Comparison of bulk modulus, Poisson's ratio and Young's modulus across crystals that contain bismuth

Listed below are the bulk modulus, Poisson's ratio and Young's modulus of 10 crystals that contain bismuth. None of the values is taken from experiment: each was calculated with PBEsol, with the unnamed code used for the runs.

| crystal | structure | bulk modulus (GPa) | Poisson's ratio | Young's modulus (GPa) |
|---|---|---|---|---|
| Li4TaV2BiO12 | R3 | 105.55 | 0.2869 | 134.9 |
| CdBi2O6 | Pmn2_1 | 94.45 | 0.2689 | 130.9 |
| YSc3Pt4Bi4 | P-43m | 107.28 | 0.3099 | 122.3 |
| Ca6SnBiN2 | Fm-3m | 58.81 | 0.1979 | 106.6 |
| Th2BiN2 | I4/mmm | 75.07 | 0.2692 | 103.9 |
| Gd4BiSbO4 | P4/mmm | 72.65 | 0.2863 | 93.2 |
| CaCuBi | half-Heusler | 54.80 | 0.2413 | 85.1 |
| BiSbAs2O8 | Pm | 40.78 | 0.2339 | 65.1 |
| LiIn2BiSeS | Imm2 | 33.23 | 0.3236 | 35.2 |
| LiIn2BiSe2 | I-4m2 | 32.32 | 0.3205 | 34.8 |

At one end of the range lies LiIn2BiSeS, whose Poisson's ratio of 0.3236 is the highest in the table. At the other end lies Ca6SnBiN2, with 0.1979. For the crystals listed here, the Young's modulus cannot be predicted from the Poisson's ratio in any clear way. Although the Poisson's ratio is almost equal for Li4TaV2BiO12 (0.2869) and Gd4BiSbO4 (0.2863), a clear difference in Young's modulus is found, 134.9 GPa compared with 93.2 GPa.